Crystals that contain ruthenium: heat capacity at 300 K, transverse speed of sound and shear modulus

What follows is a table of 13 crystals that contain ruthenium, each given with its heat capacity at 300 K, transverse speed of sound and shear modulus. None of these figures was measured: they come from calculations with PBEsol, carried out in Quantum ESPRESSO.

\begin{tabular}{lrrr}
\hline
crystal & isobaric heat capacity at 300 K (J/(K·mol of atoms)) & transverse speed of sound (km/s) & shear modulus (GPa) \\
\hline
LiIn2Ru (Heusler) & 23.94 & 2.34 & 46.5 \\
NbRuSb (half-Heusler) & 23.47 & 2.78 & 70.8 \\
TaRuWMo (F-43m) & 24.47 & 2.84 & 122.1 \\
ZrRu (CsCl type) & 23.97 & 3.00 & 85.0 \\
Sc3ZrRu4 (Im-3m) & 24.05 & 3.02 & 74.0 \\
PtRu2 (CdI2 type) & 24.61 & 3.31 & 172.8 \\
RuOsSi2 (P4/mmm) & 22.46 & 3.35 & 129.6 \\
Ti2BeRu (P4/mmm) & 22.08 & 3.72 & 87.8 \\
IrRu2 (CdI2 type) & 24.53 & 3.84 & 236.5 \\
Al3Rh2Ru (P-3m1) & 22.43 & 3.94 & 127.2 \\
Al4RuOs (Cmmm) & 21.73 & 4.15 & 138.5 \\
Al2Ru (I4/mmm) & 21.92 & 4.54 & 129.2 \\
RuB2 (Fddd) & 17.39 & 5.03 & 196.4 \\
\hline
\end{tabular}

Of all the entries, IrRu2 shows the highest shear modulus and LiIn2Ru the lowest: 236.5 GPa against 46.5 GPa. There is a general tendency for the shear modulus to be higher where the transverse speed of sound is higher. One departure from the rule concerns Al3Rh2Ru and PtRu2. Although Al3Rh2Ru has the higher transverse speed of sound (3.94 km/s, compared with 3.31 km/s), its shear modulus of 127.2 GPa is lower than the 172.8 GPa of PtRu2.